### Crystals that contain germanium: calculated longitudinal speed of sound, bulk modulus, Debye temperature and Poisson's ratio

The longitudinal speed of sound, bulk modulus, Debye temperature and Poisson's ratio of 20 crystals that contain germanium have been calculated with PBEsol, using the unnamed code. The results are collected in the following table.

```
crystal,longitudinal speed of sound (km/s),bulk modulus (GPa),elastic Debye temperature (K),Poisson's ratio
Sr2SiGeO6 (Fm-3m),8.1,199.34,736.93,0.212
SiGe (R-3m),6.3,81.15,448.95,0.219
Fe2Si3Ge (I4mm),7.6,180.10,641.57,0.226
Si11Ge (P3m1),8.1,91.73,584.16,0.229
Ge2SnS3 (P-3m1),5.1,67.64,365.81,0.229
Si6GeSn (Cm),6.7,81.76,463.88,0.234
GeSnSeS (R3m),4.0,48.90,272.70,0.244
Zn2SiGeP4 (I-4),6.4,87.78,458.93,0.248
Al2GeC (P6_3/mmc),7.2,125.40,577.19,0.252
BaAl2AuGe (I4mm),4.2,71.08,284.29,0.261
Ge3Sn (Fmm2),4.2,53.69,252.41,0.285
Mg3Si2GeP3N3 (P31m),7.0,87.20,504.84,0.290
Fe6SiGeB (P-6),6.6,211.61,533.72,0.302
GaNi9Ge2 (P-3m1),6.1,215.14,481.70,0.304
Sc2GeO5 (C2/c),7.6,148.95,570.00,0.314
NiPtSiGe (Pmn2_1),5.0,169.96,361.24,0.315
Ti3GeN4O2 (P1),6.4,90.81,412.96,0.348
MgGeBi2 (I-42d),2.9,36.37,140.25,0.356
CdAg2GeTe4 (I-42m),3.3,46.82,162.54,0.363
V6GeSn (Pm-3),5.8,186.80,355.11,0.382
```

Of all entries, GaNi9Ge2 has the highest bulk modulus, at 215.14 GPa, while MgGeBi2 has the lowest, at 36.37 GPa. A tendency is seen for the bulk modulus to rise with the Debye temperature: a higher Debye temperature mostly goes with a higher bulk modulus.

One exception is given by Mg3Si2GeP3N3, whose Debye temperature (504.84 K) is higher than that of V6GeSn (355.11 K) while its bulk modulus (87.20 GPa) is lower than that of V6GeSn (186.80 GPa). The Debye temperature is nearly the same for Ge2SnS3 (365.81 K) and NiPtSiGe (361.24 K), but the bulk modulus differs clearly: 67.64 GPa against 169.96 GPa.